We calculated the mean nearest-neighbour distance, density of states near the Fermi level and formation energy of 10 crystals that contain mercury. The method was optB88-vdW. The program was CP2K. The results are collected in the table below. The average atomic mass is given for reference. It follows from the formula of each crystal.

| crystal | mean atomic mass (u) | mean nearest-neighbour distance (Å) | DOS within 0.2 eV of the Fermi level (states/eV per atom) | formation energy (eV/atom) |
|---|---|---|---|---|
| HgSnTeSe (R3m) | 131.47 | 3.0416 | 0.42 | -0.20 |
| CdHgAsCl (P3m1) | 105.84 | 2.6776 | 0.17 | -0.34 |
| CaHg (CsCl type) | 120.33 | 3.2681 | 0.62 | -0.60 |
| Hg3Pt2Sn (R3m) | 185.11 | 2.7931 | 0.47 | -0.01 |
| HgSe (rock salt) | 139.78 | 2.9190 | 0.58 | -0.07 |
| HgPdSi2 (Cmcm) | 90.80 | 2.5854 | 0.44 | 0.12 |
| HgPbTe2 (R-3m) | 165.75 | 3.1794 | 0.37 | -0.27 |
| HgSiBiN (P3m1) | 112.92 | 2.1441 | 0.16 | 0.46 |
| Hg5Te2SeS2 (I4mm) | 140.12 | 2.8212 | 0.50 | -0.04 |
| HgPtTeSe (P4/mmm) | 150.56 | 2.8527 | 0.54 | 0.04 |

Now compare the mean nearest-neighbour distance with the formation energy. Crystals with a larger mean nearest-neighbour distance mostly have a lower formation energy. This is a tendency, not a strict rule. Be careful with this trend. For HgSe, the mean nearest-neighbour distance is 2.9190 Å and the formation energy is -0.07 eV/atom. For CdHgAsCl, the mean nearest-neighbour distance is 2.6776 Å and the formation energy is -0.34 eV/atom. Here the larger mean nearest-neighbour distance comes with a formation energy that is higher. The formation energy is highest for HgSiBiN. Its value is 0.46 eV/atom. The formation energy is lowest for CaHg. Its value is -0.60 eV/atom.